# Calculated substitution energy and change in volume per atom of niobium-doped crystals

Calculated substitution energy and change in volume per atom are given for 13 niobium-doped crystals, using PET-OMAD-S as implemented in UPET 0.3.1.

| crystal | crystal structure | defect | substitution energy (eV) | change in volume (%) |
|---|---|---|---|---|
| Hf2InN | P6_3/mmc | Nb-doped, cell of 32 atoms | 0.853 | -0.5 |
| TiW2 | CdI2 type | Nb-doped, cell of 27 atoms | 0.175 | 0.4 |
| Zr2Hf2N3 | R3m | Nb-doped, cell of 28 atoms | 1.323 | -0.6 |
| TiCo2 | cubic Laves | Nb-doped, cell of 24 atoms | 0.449 | 0.5 |
| ZrAlWC | P-6m2 | Nb-doped, cell of 32 atoms | 0.306 | -0.9 |
| TaCo3 | Cu3Au type | Nb-doped, cell of 32 atoms | 0.312 | 0.0 |
| Pt2W | Immm | Nb-doped, cell of 27 atoms | -1.150 | 0.4 |
| ZrHfTiN3 | P3m1 | Nb-doped, cell of 24 atoms | 1.437 | -0.7 |
| ZrCo2 | cubic Laves | Nb-doped, cell of 24 atoms | 0.556 | -0.8 |
| YTaC2 | R-3m | Nb-doped, cell of 28 atoms | 0.310 | 0.1 |
| ZrTa4C5 | R-3m | Nb-doped, cell of 40 atoms | 0.898 | -0.6 |
| IrWO5 | Amm2 | Nb-doped, cell of 28 atoms | -1.848 | 0.7 |
| Ti5Si3 | P6_3/mcm | Nb-doped, cell of 32 atoms | 0.209 | 0.6 |

- Crystals with a larger change in volume per atom tend to have a lower substitution energy.
- This does not hold for Nb-doped Hf2InN and Nb-doped ZrAlWC: Nb-doped Hf2InN has the larger change in volume per atom (-0.5 % against -0.9 %), but its substitution energy is higher (0.853 eV against 0.306 eV).
- Crystals that contain tungsten (4 in total) have a mean substitution energy of -0.629 eV, against 0.705 eV for the others.
- The highest substitution energy in the table belongs to Nb-doped ZrHfTiN3 (1.437 eV), the lowest to Nb-doped IrWO5 (-1.848 eV).

Only neutral defects are treated, and each energy refers to exchange of atoms with the pure elements.